**Calculated values of band gap and lattice parameter a for a set of crystals of space group Imma that contain nitrogen**

The table below lists the band gap and lattice parameter a of 6 crystals of space group Imma that contain nitrogen, all calculated with r2SCAN in the unnamed code.

```
crystal	band gap (eV)	a (Å)
VMoN	0.0	4.07
WMoN	0.0	4.19
TiMoN	0.0	4.16
ScInN2	1.2	6.51
Si2GeN4	2.5	5.57
LaHfNO2	2.7	5.75
```

Crystals with a larger band gap tend to have a larger lattice parameter a as well, though not in every case. An example that goes the other way: the band gap of Si2GeN4 (2.5 eV) is larger than that of ScInN2 (1.2 eV), and still Si2GeN4 has a smaller lattice parameter a, 5.57 Å compared with 6.51 Å. Of the crystals in the table, 3 contain molybdenum. Their mean lattice parameter a is 4.14 Å, while the rest average 5.94 Å. Of all entries, VMoN has the smallest lattice parameter a and ScInN2 the largest, at 4.07 Å and 6.51 Å respectively.